## Calculated density of states near the Fermi level, change in volume per atom and substitution energy for point defects in crystals that contain zirconium

The table lists density of states near the Fermi level, change in volume per atom and substitution energy for 9 point defects in crystals that contain zirconium, all calculated with PBEsol in VASP.

```
crystal,crystal structure,defect,DOS within 0.4 eV of the Fermi level (states/eV per atom),change in volume (%),substitution energy (eV)
Zr2Rh,I4/mcm,"Ni-doped, cell of 24 atoms",1.225,-1.00,0.61
ZrMo2,cubic Laves,"Hf-doped, cell of 24 atoms",0.620,-0.21,-0.10
ZrHfN2,P4/mmm,"O-doped, cell of 32 atoms",0.301,0.15,-1.12
ZrHf2N2,R3m,"C-doped, cell of 35 atoms",0.478,0.36,1.89
ZrTiSi2Ge2,C2,"As-doped, cell of 36 atoms",0.330,0.37,-0.30
Zr2HfCN2,P-3m1,"B-doped, cell of 24 atoms",0.274,0.98,0.95
Zr3HfN4,Cmmm,"Bi-doped, cell of 32 atoms",0.317,2.49,7.45
ZrHfCN,R3m,"P-doped, cell of 32 atoms",0.260,3.16,3.15
Zr2HfN3,P-3m1,"Pb-doped, cell of 24 atoms",0.286,3.51,6.96
```

A tendency showed between change in volume per atom and density of states near the Fermi level: as one rose, the other mostly fell. The comparison of As-doped ZrTiSi2Ge2 with O-doped ZrHfN2 ran the other way. With 0.37 % against 0.15 %, As-doped ZrTiSi2Ge2 had the larger change in volume per atom, yet its density of states near the Fermi level of 0.330 states/eV per atom was higher than the 0.301 states/eV per atom of O-doped ZrHfN2. In density of states near the Fermi level, the table spanned 0.260 states/eV per atom (P-doped ZrHfCN) to 1.225 states/eV per atom (Ni-doped Zr2Rh). Crystals that contain hafnium, 6 in all, averaged 0.319 states/eV per atom in density of states near the Fermi level, against 0.725 states/eV per atom for the remaining ones.

Each defect was neutral, and its energy was calculated for exchange of atoms with the pure elements.